### Results for crystals that contain sulfur: band gap and transverse speed of sound

For 7 crystals that contain sulfur, the table gives the band gap and transverse speed of sound calculated with optB88-vdW in CP2K 2026.2. Mean atomic masses in the table follow from the formulas and are not results of the calculations.

```
crystal	band gap (eV)	mean atomic mass (u)	transverse speed of sound (km/s)
SnPbTeS (P4/mmm)	0.00	121.4	2.018
La2CdS4 (spinel)	0.96	74.1	2.055
LuS (rock salt)	0.00	103.5	2.315
PtS2 (Pa-3)	0.00	86.4	2.341
ZnS (zinc blende)	1.88	48.7	2.775
YS (rock salt)	0.00	60.5	3.092
ZnS (rock salt)	0.00	48.7	3.123
```

With 3.123 km/s, ZnS (rock salt) has the highest transverse speed of sound listed, while SnPbTeS has the lowest at 2.018 km/s. Where the transverse speed of sound is higher, the mean atomic mass tends to be lower. LuS and La2CdS4 go against this tendency. The transverse speed of sound of LuS is higher (2.315 km/s against 2.055 km/s), but its mean atomic mass is higher (103.5 u against 74.1 u). With almost equal transverse speed of sound (2.018 km/s for SnPbTeS, 2.055 km/s for La2CdS4), the two still differ clearly in mean atomic mass: 121.4 u and 74.1 u.